## Calculated net spin moment per atom and density of states near the Fermi level for crystals that contain boron

This table gathers calculated net spin moment per atom and density of states near the Fermi level for 15 crystals that contain boron. The calculations were done in VASP 6.6.1 with LDA. The geometries were not relaxed in this step, but earlier with PBEsol. These calculations say nothing about whether every crystal here can be synthesised. Some of them are known only from calculations.

```
crystal   structure  net moment per atom (μB)  DOS within 0.2 eV of the Fermi level (states/eV per atom)
MnWB8          P2/m                     0.050                                                      0.202
MnFeB8         P2/m                     0.042                                                      0.213
MnCrB8         C2/m                     0.040                                                      0.223
MnCrB8         P2/m                     0.039                                                      0.276
MnCrB7C          Pm                     0.038                                                      0.321
VBO3           R-3c                     0.400                                                      0.447
CrNiB8         C2/m                     0.000                                                      0.455
MnNiB2P2         Pm                     0.273                                                      0.520
Fe2MoB4        Immm                     0.178                                                      0.585
ScFeBC         P4mm                     0.349                                                      0.673
MnB            Pnma                     0.798                                                      0.796
FeNiB          Ima2                     0.589                                                      0.850
FeBO3          R-3c                     0.762                                                      0.924
FeNiB          Fmmm                     0.373                                                      1.018
Co2B         I4/mcm                     0.518                                                      1.135
```

The net spin moment per atom spans from 0.000 μB for CrNiB8 to 0.798 μB for MnB. The density of states near the Fermi level and the net spin moment per atom mostly rise together here. The tendency does not hold everywhere. Compare CrNiB8 and MnWB8: the density of states near the Fermi level is 0.455 states/eV per atom for CrNiB8 and 0.202 states/eV per atom for MnWB8, while the net spin moment per atom is 0.000 μB for CrNiB8 and 0.050 μB for MnWB8, so the net spin moment per atom of CrNiB8 is smaller. MnCrB7C and MnFeB8 are another exception: MnCrB7C has the higher density of states near the Fermi level (0.321 states/eV per atom against 0.213 states/eV per atom), yet its net spin moment per atom is smaller, at 0.038 μB compared with 0.042 μB. With densities of states near the Fermi level of 0.447 states/eV per atom and 0.455 states/eV per atom, VBO3 and CrNiB8 are nearly alike in this respect, yet the net spin moment per atom of VBO3 is 0.400 μB and that of CrNiB8 is 0.000 μB.